Table of estimated Vickers hardness and elastic constant C11 for crystals that contain nitrogen

With MACE-MPA-0 in MACE, we calculate the estimated Vickers hardness and elastic constant C11 of 8 crystals that contain nitrogen and list them below.

| crystal | structure | estimated Vickers hardness (GPa) | C11 (GPa) |
|---|---|---|---|
| In6P5N | P31m | 4.2 | 112.5 |
| Al3InAs2N2 | P3m1 | 4.4 | 120.9 |
| Ga6As3P2N | P3m1 | 4.4 | 108.6 |
| Al8As4P3N | R3m | 5.1 | 137.6 |
| Ga2PN | P-4m2 | 5.4 | 132.7 |
| Sn3N4 | I-43d | 6.0 | 136.1 |
| Ga2In5N7 | R3m | 8.0 | 203.2 |
| SiSn2N4 | spinel | 18.5 | 342.9 |

The elastic constant C11 is highest for SiSn2N4 and lowest for Ga6As3P2N: 342.9 GPa against 108.6 GPa. Crystals with a higher elastic constant C11 mostly have a higher estimated Vickers hardness as well. The tendency fails for In6P5N against Ga6As3P2N: the elastic constant C11 of In6P5N is higher (112.5 GPa versus 108.6 GPa), and still its estimated Vickers hardness is lower (4.2 GPa versus 4.4 GPa). Splitting the table, we find a mean elastic constant C11 of 122.8 GPa among the 4 crystals that contain phosphorus and 200.8 GPa among the remaining ones.